**Elastic constant C44, elastic constant C13 and elastic constant C33 computed for crystals of space group P-3m1**

Calculated quantities: elastic constant C44, elastic constant C13 and elastic constant C33. Set: 12 crystals of space group P-3m1. Method: PET-MAD-S 1.6. Program: UPET.

```
crystal    C44 (GPa)  C13 (GPa)  C33 (GPa)
Sr3SeS2         39.7      32.98      83.35
Ti3CN2         189.2     155.94     432.48
CdAg2Au         22.8      68.73     138.77
Si2Ge           44.8      39.14     164.34
V3WAs4         168.8     125.99     331.95
TiNbN2         163.0      63.27     610.40
SrMg2Bi2        23.7      17.37      61.08
AlIn2SbP2       29.2      51.14      90.91
TaAl5           15.1      70.10     181.33
Cs2NaI3          9.4       9.79      21.56
GeSn2S3         49.0      43.73      83.72
Nb4Al2CN       138.3     120.72     295.42
```

The highest elastic constant C44 in the table belongs to Ti3CN2 (189.2 GPa), the lowest to Cs2NaI3 (9.4 GPa). Crystals with a higher elastic constant C44 mostly have a higher elastic constant C33 as well. Sr3SeS2 and TaAl5 deviate from this tendency. Sr3SeS2 has the higher elastic constant C44 of the two (39.7 GPa against 15.1 GPa), yet its elastic constant C33 is lower than that of TaAl5 (83.35 GPa against 181.33 GPa). GeSn2S3 and CdAg2Au also run counter to the tendency. Of the two, GeSn2S3 has the higher elastic constant C44 (49.0 GPa versus 22.8 GPa), while its elastic constant C33 is lower (83.72 GPa versus 138.77 GPa).